For 9 point defects in crystals that contain gallium, we calculated the defect formation energy and density of states near the Fermi level with PBE, running GPAW. Here is what came out.

```json
[
  {"crystal": "Zr4AlGaC2", "crystal structure": "P-6m2", "defect": "Zr vacancy (site 2 of 2), cell of 31 atoms", "defect formation energy (eV)": 5.6, "DOS within 0.4 eV of the Fermi level (states/eV per atom)": 0.5},
  {"crystal": "SrGa2H2", "crystal structure": "P-3m1", "defect": "Sr vacancy, cell of 29 atoms", "defect formation energy (eV)": 3.3, "DOS within 0.4 eV of the Fermi level (states/eV per atom)": 0.1},
  {"crystal": "TiZnGa2", "crystal structure": "P4/mmm", "defect": "Zn-on-Ti antisite, cell of 32 atoms", "defect formation energy (eV)": 2.6, "DOS within 0.4 eV of the Fermi level (states/eV per atom)": 0.4},
  {"crystal": "Sc2GaBi3", "crystal structure": "P-6m2", "defect": "Bi vacancy (6-fold site), cell of 23 atoms", "defect formation energy (eV)": 2.4, "DOS within 0.4 eV of the Fermi level (states/eV per atom)": 0.6},
  {"crystal": "AlGaNi2", "crystal structure": "Heusler", "defect": "Al-on-Ni antisite, cell of 32 atoms", "defect formation energy (eV)": 1.5, "DOS within 0.4 eV of the Fermi level (states/eV per atom)": 0.4},
  {"crystal": "GaAl3As4", "crystal structure": "P2/m", "defect": "Al-on-As antisite (next to 5 Al and 1 Ga), cell of 32 atoms", "defect formation energy (eV)": 1.2, "DOS within 0.4 eV of the Fermi level (states/eV per atom)": 0.3},
  {"crystal": "GaInBiAs", "crystal structure": "Pmm2", "defect": "Bi vacancy, +2.4% biaxial strain in the (100) plane, cell of 31 atoms", "defect formation energy (eV)": 1.1, "DOS within 0.4 eV of the Fermi level (states/eV per atom)": 0.2},
  {"crystal": "Zr2Ga", "crystal structure": "I4/mcm", "defect": "Ga vacancy, cell of 23 atoms", "defect formation energy (eV)": 1.1, "DOS within 0.4 eV of the Fermi level (states/eV per atom)": 1.0},
  {"crystal": "YGa5Co", "crystal structure": "P4/mmm", "defect": "Co-on-Ga antisite (12-fold site), cell of 28 atoms", "defect formation energy (eV)": 0.8, "DOS within 0.4 eV of the Fermi level (states/eV per atom)": 0.4}
]
```

We see no clear relation between the defect formation energy and the density of states near the Fermi level in this table. The density of states near the Fermi level ranges from 0.1 states/eV per atom for the Sr vacancy in SrGa2H2 up to 1.0 states/eV per atom for the Ga vacancy in Zr2Ga.

The defects are neutral, and their energies are for atoms exchanged with the pure elements.